**Debye temperature, Poisson's ratio, elastic constant C12 and heat capacity at 300 K across crystals that contain magnesium**

The table lists the Debye temperature, Poisson's ratio, elastic constant C12 and heat capacity at 300 K of 10 crystals that contain magnesium, all calculated with PBEsol in VASP.

```
crystal,elastic Debye temperature (K),Poisson's ratio,C12 (GPa),isobaric heat capacity at 300 K (J/(K·mol of atoms))
MgTi3B8 (P6/mmm),1206.07,0.1237,71.88,14.89
Mg3TiB8 (P6/mmm),1088.28,0.1677,57.17,16.02
MgS (rock salt),575.28,0.2169,41.43,22.99
Mg4GeSn (P4/mmm),359.74,0.2174,27.27,23.84
SrMg2 (P6_3/mmc),281.00,0.2352,15.56,25.16
Mg2TiSnO6 (R3),614.17,0.2855,132.19,18.92
CaMgC2O6 (R-3),603.21,0.2949,71.41,15.75
MgZnTe2 (R3m),198.25,0.3303,30.07,23.83
MgZnSe2 (R3m),249.47,0.3401,40.85,23.38
MgCd2Te3 (P3m1),165.84,0.3500,31.37,24.10
```

As the Debye temperature grows, the Poisson's ratio tends to fall, though not in every case. Compare Mg2TiSnO6 and MgS: the Debye temperature is 614.17 K for Mg2TiSnO6 and 575.28 K for MgS, while the Poisson's ratio is 0.2855 and 0.2169. Against the tendency, the Poisson's ratio of Mg2TiSnO6 is higher. At the top of the Poisson's ratio range stands MgCd2Te3 with 0.3500. At the bottom stands MgTi3B8 with 0.1237.